I ran PBEsol calculations in the unnamed code for 11 point defects in crystals that contain oxygen, and the table gives the resulting distance to the site's neighbours, gap between filled and empty levels and maximum atomic spin moment.

```
crystal,crystal structure,defect,mean distance to neighbours (Å),gap between filled and empty levels (eV),max. spin moment of an atom (μB)
MgO2,Pa-3,"Li-doped, cell of 48 atoms",2.108,0.000,0.06
Si2CO6,C2,"B-doped, cell of 54 atoms",1.452,0.000,0.14
ScInSi2O7,C2,"Pb-doped, cell of 44 atoms",2.354,0.144,0.15
La2O3,P-3m1,16.7% Sr,2.593,0.000,0.15
LiTaO3,R3c,7.14% Te,2.046,0.224,0.16
NbGaO4,C2/m,"Sn-doped, cell of 36 atoms",2.058,0.094,0.16
SiGeO4,C2,12.5% Al,1.738,0.000,0.17
Ba3Nb2O8,R-3m,"Ge-doped, cell of 26 atoms",1.769,0.000,0.30
Mg2TiO4,spinel,12.5% Cl,2.420,0.494,0.34
CaSeO4,I4_1/a,"H-doped, cell of 24 atoms",2.046,0.881,0.37
NbVO5,Cc,"N-doped, cell of 28 atoms",1.906,0.383,0.50
```

Crystals with a larger maximum atomic spin moment tend to have a larger gap between filled and empty levels as well, although the trend is not strict. An exception is Ge-doped Ba3Nb2O8: its maximum atomic spin moment (0.30 μB) is larger than that of Pb-doped ScInSi2O7 (0.15 μB), yet its gap between filled and empty levels (0.000 eV) is smaller than that of Pb-doped ScInSi2O7 (0.144 eV).